The defect formation energy and maximum gap near the Fermi level of point defects in crystals that contain indium

The table below gives the defect formation energy and maximum gap near the Fermi level of 18 point defects in crystals that contain indium, calculated with PBEsol in VASP.

```
crystal       crystal structure                                               defect  defect formation energy (eV)  max. gap near the Fermi level (eV)
Ga2InAsP2                  Imm2                         Ga vacancy, cell of 29 atoms                          3.80                                0.67
Sc3GaInN5                    Cm                     N interstitial, cell of 31 atoms                          2.54                                0.36
GaInN2                     P3m1                  In-on-Ga antisite, cell of 36 atoms                          0.93                                0.29
LiTi2InO6                    R3                         In vacancy, cell of 39 atoms                          8.63                                3.04
Al5InN6                      Cm           Al vacancy (site 1 of 5), cell of 35 atoms                          9.29                                2.03
GaIn3P4                   P-43m                     O interstitial, cell of 33 atoms                         −1.57                                0.79
Ga2InN3                    P3m1            N vacancy (site 2 of 6), cell of 35 atoms                          3.48                                0.74
GaIn5P6                   P-4m2    Ga-on-In antisite (site 1 of 3), cell of 24 atoms                         −0.29                                0.62
GaInO3                 P6_3/mmc                         Ga vacancy, cell of 29 atoms                          9.66                                1.43
InAgS2                    I-42d                         In vacancy, cell of 31 atoms                          4.00                                0.44
MgAlInO4                   Imma                     O interstitial, cell of 29 atoms                          1.05                                2.51
InCuSeS                    Pmm2                         Se vacancy, cell of 31 atoms                          1.74                                0.36
Y2ScInN4                    R3m                    In interstitial, cell of 33 atoms                          8.61                                0.22
AlInBN3                      Cm    In-on-Al antisite (site 1 of 2), cell of 36 atoms                          3.70                                0.78
Sc2GaInN4                  R-3m  N vacancy (next to 3 Ga and 3 Sc), cell of 31 atoms                          3.25                                1.01
ScAl2In3N6                 P3m1           In vacancy (site 2 of 3), cell of 35 atoms                          6.22                                0.30
YSc2InN4                  I-4m2                   Y-on-In antisite, cell of 32 atoms                         −4.11                                0.50
Mg2AlInP2O10               P2_1           O vacancy (site 7 of 10), cell of 31 atoms                          3.94                                2.68
```

Judged from this table, defect formation energy and maximum gap near the Fermi level are not related in any obvious manner. Although their defect formation energies are almost equal, at 8.63 eV and 8.61 eV, the In vacancy in LiTi2InO6 and the In interstitial in Y2ScInN4 differ clearly in maximum gap near the Fermi level: 3.04 eV against 0.22 eV. Of the crystals listed, the Ga vacancy in GaInO3 has the highest defect formation energy (9.66 eV) and the Y-on-In antisite in YSc2InN4 the lowest defect formation energy (−4.11 eV).

Each defect is neutral. Its energy is given for exchange of atoms with the pure elements.